The table below lists the volume per atom and density of 12 crystals that contain germanium, calculated with MACE-MPA-0 in MACE 0.3.16.

```
crystal,volume per atom (Å³),density (g/cm³)
Si7Ge8C (Cm),20.3,4.034
SiGe2SnS5 (Cm),22.4,3.719
GeSn5C4 (R3m),18.4,6.455
Al2Ga2PdGe (R3m),18.7,5.508
Ti2NiSi2Ge (C2),14.2,5.524
Si2GeC (Cmm2),15.3,3.817
Re3Ge (Pm-3n),14.7,17.822
Ge7Sn (R3m),24.8,5.258
Si3Ge (Pm),21.1,3.092
Zr3Ge3N8 (Imm2),12.4,5.759
Sc2SiGe (Amm2),18.6,4.247
Si5Ge (P-6m2),21.0,2.810
```

In most cases, a crystal with a larger volume per atom has a lower density. Comparing Al2Ga2PdGe with Si2GeC gives a counterexample. The volume per atom is larger for Al2Ga2PdGe (18.7 Å³ against 15.3 Å³), while the density is higher (5.508 g/cm³ against 3.817 g/cm³).

The higher density of Al2Ga2PdGe despite its larger volume per atom is explained by its mean atomic mass, which is 62.1 u, compared with 35.2 u for Si2GeC. The comparison of Ge7Sn with Si5Ge gives one more exception. Ge7Sn has the larger volume per atom (24.8 Å³, against 21.0 Å³ for Si5Ge), while its density of 5.258 g/cm³ is nonetheless higher than the 2.810 g/cm³ found for Si5Ge. The mean atomic mass of Ge7Sn is 78.4 u, whereas that of Si5Ge is 35.5 u. This difference accounts for Ge7Sn being the denser crystal, even though its volume per atom is larger. Taking the 3 crystals that contain tin as a group gives a mean volume per atom of 21.9 Å³, compared with 17.4 Å³ for the rest of the table. The volume per atom ranges from 12.4 Å³ for Zr3Ge3N8 to 24.8 Å³ for Ge7Sn. Whether each of these crystals can be made is not settled by such calculations, and several exist only on paper.